A table of minimum direct gaps for crystals of three elements

In this example, SIESTA and PBEsol+D3(BJ) were used to calculate the minimum direct gaps for 10 crystals of three elements, and the results are collected in the table below. The structures used here were relaxed beforehand with a different method, LDA. Unlike the other columns, the mean atomic mass comes from the formula alone, not from the calculations.

| crystal | structure | mean atomic mass (u) | minimum direct gap (eV) |
|---|---|---|---|
| Si2CO6 | C2 | 18 | 6.5 |
| Si2GeO6 | C2 | 25 | 4.9 |
| Si2SnO6 | C2 | 30 | 3.6 |
| MgZn4S5 | R3m | 45 | 2.6 |
| AlGa4N5 | R3m | 38 | 2.3 |
| AlGa4P5 | R3m | 46 | 1.8 |
| K2SeBr6 | Fm-3m | 71 | 1.7 |
| AlAgTe2 | I-42d | 98 | 1.4 |
| AlGa4As5 | R3m | 68 | 0.9 |
| AlGa4Sb5 | R3m | 91 | 0.4 |

As a general pattern, the minimum direct gap tends to be smaller where the mean atomic mass is higher. Some crystals may not follow it. Looking closely, MgZn4S5 and AlGa4N5 do not fit the pattern. The mean atomic mass is 45 u for MgZn4S5 and 38 u for AlGa4N5, while the minimum direct gap is 2.6 eV for MgZn4S5 and 2.3 eV for AlGa4N5, so the minimum direct gap of MgZn4S5 is larger.

A clear trend appears in AlGa4N5 2.3 eV, AlGa4P5 1.8 eV, AlGa4As5 0.9 eV, AlGa4Sb5 0.4 eV. Going down the group for the one element that changes, the minimum direct gap goes down at every step. A quick scan shows that the minimum direct gap ranges from 0.4 eV for AlGa4Sb5 up to 6.5 eV for Si2CO6.